**Calculated values: elastic constant C12, density of states near the Fermi level and Young's modulus of crystals with the fluorite structure**

For 6 crystals with the fluorite structure, the table gives the elastic constant C12, density of states near the Fermi level and Young's modulus as calculated with r2SCAN in the unnamed code.

| crystal | C12 (GPa) | DOS within 0.2 eV of the Fermi level (states/eV per atom) | Young's modulus (GPa) |
|---|---|---|---|
| LiGa2 | 37.9 | 0.344 | 19.38 |
| ZnIn2 | 39.0 | 0.349 | 41.27 |
| LaH2 | 49.1 | 0.305 | 92.92 |
| YH2 | 59.4 | 0.215 | 140.03 |
| ScH2 | 61.2 | 0.223 | 180.48 |
| NiSi2 | 141.8 | 0.271 | 159.75 |

Among these crystals, ZnIn2 has the highest density of states near the Fermi level, at 0.349 states/eV per atom, and YH2 the lowest density of states near the Fermi level, at 0.215 states/eV per atom. Crystals with a higher Young's modulus tend to have a lower density of states near the Fermi level. ZnIn2 runs against this tendency: its Young's modulus is higher than that of LiGa2 (41.27 GPa vs. 19.38 GPa), but its density of states near the Fermi level is higher (0.349 states/eV per atom vs. 0.344 states/eV per atom). In the series ScH2 0.223 states/eV per atom, YH2 0.215 states/eV per atom, LaH2 0.305 states/eV per atom, one element moves down its group, but the density of states near the Fermi level does not change in one direction throughout. The 3 crystals that contain hydrogen have a mean density of states near the Fermi level of 0.248 states/eV per atom, the others one of 0.321 states/eV per atom.